**Table of phonon-limited resistivity at 300 K, electron–phonon coupling constant and mean nearest-neighbour distance for crystals that contain palladium**

Listed are 9 crystals that contain palladium and their phonon-limited resistivity at 300 K, electron–phonon coupling constant and mean nearest-neighbour distance. The calculations used PBEsol and were carried out in the unnamed code.

| crystal | structure | resistivity from phonons at 300 K (μΩ cm) | electron–phonon coupling λ | mean nearest-neighbour distance (Å) |
|---|---|---|---|---|
| NiPdSi2 | Pmm2 | 13 | 0.3 | 2.36 |
| PdPtSi2 | Pmc2_1 | 20 | 0.4 | 2.42 |
| Pd2Si | P-62m | 20 | 0.3 | 2.46 |
| CaPd2Si2 | I4/mmm | 19 | 0.4 | 2.56 |
| CuPd | CsCl type | 4 | 0.1 | 2.57 |
| Ti3Pd | Pm-3n | 68 | 0.7 | 2.57 |
| PdSe | NiAs type | 37 | 0.8 | 2.62 |
| AuPd | P4/mmm | 3 | 0.1 | 2.81 |
| SrPd2 | cubic Laves | 24 | 0.2 | 2.91 |

The electron–phonon coupling constant mostly follows the phonon-limited resistivity at 300 K. A higher phonon-limited resistivity at 300 K usually comes with a larger electron–phonon coupling constant. Not every crystal fits. SrPd2 has the higher phonon-limited resistivity at 300 K (24 μΩ cm, against 19 μΩ cm for CaPd2Si2) but the smaller electron–phonon coupling constant (0.2, against 0.4). Ti3Pd has the highest phonon-limited resistivity at 300 K in the table, 68 μΩ cm. The lowest phonon-limited resistivity at 300 K belongs to AuPd, at 3 μΩ cm.